The table below gives distance to the site's neighbours, gap between filled and empty levels and change in volume per atom for 20 selenium-doped crystals, calculated with HSE06 using the unnamed plane-wave code.

```
crystal	crystal structure	defect	mean distance to neighbours (Å)	gap between filled and empty levels (eV)	change in volume (%)
Ge3N4	P6_3/m	Se-doped, cell of 42 atoms	1.9654	2.28	0.7
SiO2	Ibam	Se-doped, cell of 54 atoms	2.2124	5.62	2.9
Mg2PN3	Cmc2_1	Se-doped, cell of 36 atoms	2.2186	1.05	6.9
ZnO	wurtzite	Se-doped, cell of 36 atoms	2.2376	1.81	2.5
CuScO2	P6_3/mmc	Se-doped, cell of 32 atoms	2.2669	3.18	2.1
ZnGeO3	R3c	Se-doped, cell of 40 atoms	2.2730	2.27	5.2
MgWO4	P2/c	Se-doped, cell of 24 atoms	2.2879	2.96	12.9
BaLa2PdO5	P4/mbm	Se-doped, cell of 36 atoms	2.3033	3.65	4.1
SrTiO3	I4/mcm	Se-doped, cell of 40 atoms	2.3410	2.86	5.9
Li2O	Pnma	Se-doped, cell of 48 atoms	2.3414	6.50	7.9
TiAl2O5	Cmcm	Se-doped, cell of 48 atoms	2.3531	3.42	5.4
ZnGaNO	Pca2_1	Se-doped, cell of 32 atoms	2.3760	0.00	5.8
Ga4GeO8	C2/m	Se-doped, cell of 39 atoms	2.3878	3.40	2.1
Sr2TaAlO6	Fm-3m	Se-doped, cell of 40 atoms	2.4148	4.62	7.3
Cu2ZnSnS4	I-4	Se-doped, cell of 40 atoms	2.4387	1.55	-0.2
Ba2SnO4	I4/mmm	Se-doped, cell of 35 atoms	2.4984	3.65	5.8
AlCdBiTe	R3m	Se-doped, cell of 28 atoms	2.6508	0.59	-1.4
Y2O3	Ia-3	Se-doped, cell of 40 atoms	2.6721	4.39	2.9
Ba2LaTaO6	R-3	Se-doped, cell of 30 atoms	2.7022	3.70	4.7
La3Au3Bi4	I-43d	Se-doped, cell of 40 atoms	2.9122	0.00	-0.5
```

The largest distance to the site's neighbours here is that of Se-doped La3Au3Bi4, 2.9122 Å, and the smallest is that of Se-doped Ge3N4, 1.9654 Å. The distance to the site's neighbours and the change in volume per atom do not follow each other in any clear way here. Se-doped CuScO2 (2.2669 Å) and Se-doped MgWO4 (2.2879 Å) are close in distance to the site's neighbours, but their changes in volume per atom differ clearly, at 2.1 % and 12.9 %.